### Density and lattice parameter a calculated for crystals of space group Pmmm that contain cobalt

For 15 crystals of space group Pmmm that contain cobalt, the density and lattice parameter a were computed at the EAM level with LAMMPS 22 Jul 2025. The results are collected in the table. No calculation is required for the mean atomic mass, which is determined by the formula.

```
crystal     mean atomic mass (u)  density (g/cm³)  a (Å)
FeCo3                      58.16            8.600  2.502
Fe2CoCu                    58.54            8.304  2.539
Co2NiPd                    70.74            9.642  2.605
Co3Pd                      70.80            9.594  2.612
Fe2CoAu                    91.90           11.918  2.651
CoCuPt2                   128.16           16.575  2.657
Co4PdPt3                  115.92           14.908  2.664
FeCoPd2                    81.90           10.268  2.676
Fe2CoAg                    69.62            8.746  2.685
Al8CoNi7                   42.85            6.226  2.821
Fe6Co5Pt                   68.73            9.999  2.842
Fe2Co3Ni3                  58.07            8.629  3.543
FeCoNi4Pt2                 92.46           13.261  3.602
Fe2Co3Pd3                  75.97            9.838  3.678
Fe2Co3Ag3                  76.51            9.188  3.847
```

The largest lattice parameter a in the table is found for Fe2Co3Ag3 (3.847 Å), the smallest for FeCo3 (2.502 Å). No systematic connection is found between the density and the lattice parameter a of the crystals listed. A close match in the density is found between Fe6Co5Pt and Fe2Co3Pd3 (9.999 g/cm³ and 9.838 g/cm³). Their lattice parameters a, 2.842 Å and 3.678 Å, are clearly apart. The series Fe2CoCu 2.539 Å, Fe2CoAg 2.685 Å, Fe2CoAu 2.651 Å differs only in one element, taken successively further down its group. No steady trend in the lattice parameter a is seen.